### A table of calculated effective hole mass and formation energy for crystals that contain phosphorus

For 14 crystals that contain phosphorus, the effective hole mass and formation energy were computed at the PBEsol level with VASP. The values are given in the table.

```
crystal	structure	hole mass (mₑ)	formation energy (eV/atom)
AlGa6InAs4P4	P1	0.14	-0.3461
AlGaIn4P6	P1	0.18	-0.2801
Ga6AsP5	P-4m2	0.19	-0.3857
Al2Ga2SbAsP2	P-4	0.20	-0.3371
Ga5InAs2P4	P1	0.20	-0.3282
AlGaInP3	Pm	0.24	-0.3753
Al3In3AsP5	P3m1	0.26	-0.3394
Al2InAsP2	Cm	0.26	-0.4124
Al3Ga2P5	R3m	0.28	-0.5059
AgP2	P2_1/c	0.28	-0.0405
Al4GaAsP4	I-4	0.30	-0.5083
BaNa3Sr2P3	Amm2	0.30	-0.7999
Li4CdP2	R-3m	0.62	-0.5148
Ca2PBr	R-3m	0.66	-1.6368
```

Crystals with a larger effective hole mass mostly showed a lower formation energy. One deviation concerned AgP2 and Ga6AsP5. Although AgP2 had the larger effective hole mass, with 0.28 mₑ against 0.19 mₑ, its formation energy (-0.0405 eV/atom) was higher than that of Ga6AsP5 (-0.3857 eV/atom). Among these crystals, the formation energy was highest for AgP2, with -0.0405 eV/atom, and lowest for Ca2PBr, with -1.6368 eV/atom.